Results for point defects in crystals that contain bromine: maximum shift of a host atom, defect formation energy and maximum gap near the Fermi level

The table lists the maximum shift of a host atom, defect formation energy and maximum gap near the Fermi level of 9 point defects in crystals that contain bromine, calculated with PBE in the unnamed plane-wave code.

| crystal | crystal structure | defect | max. shift of a host atom (Å) | defect formation energy (eV) | max. gap near the Fermi level (eV) |
|---|---|---|---|---|---|
| CsCu2Br3 | Cmcm | Cu-on-Br antisite (4-fold site), cell of 24 atoms | 0.52 | 2.635 | 1.90 |
| MoPBr | – | P vacancy, sheet, cell of 35 atoms | 0.39 | 1.888 | 0.22 |
| KBrO3 | R3m | K vacancy, cell of 44 atoms | 0.35 | 5.121 | 4.13 |
| CsKPdBr4 | Pmmm | Br vacancy, cell of 27 atoms | 0.31 | 1.980 | 1.50 |
| Ag3IBr2 | P-3m1 | Ag interstitial, cell of 25 atoms | 0.30 | 1.483 | 0.47 |
| TlBr | rock salt | H interstitial, cell of 33 atoms | 0.08 | 2.221 | 1.18 |
| RbTl5BrCl5 | Pmmm | Br-on-Cl antisite (site 1 of 3), cell of 24 atoms | 0.07 | 0.224 | 2.58 |
| Cs2Rb2BrCl3 | Pmm2 | Cl vacancy (next to 2 Br, 4 Cl, 4 Cs and 4 Rb), +0.8% biaxial strain in the (100) plane, cell of 31 atoms | 0.05 | 4.383 | 3.76 |
| LiBr | rock salt | Br vacancy, cell of 53 atoms | 0.04 | 4.098 | 3.32 |

At 4.13 eV, the maximum gap near the Fermi level of the K vacancy in KBrO3 is the largest in the set, and at 0.22 eV, that of the P vacancy in MoPBr is the smallest. Where the maximum gap near the Fermi level is larger, the defect formation energy is usually higher too. The Br-on-Cl antisite in RbTl5BrCl5 and the H interstitial in TlBr run against this tendency: the Br-on-Cl antisite in RbTl5BrCl5 has the larger maximum gap near the Fermi level (2.58 eV against 1.18 eV), yet its defect formation energy is lower, 0.224 eV against 2.221 eV.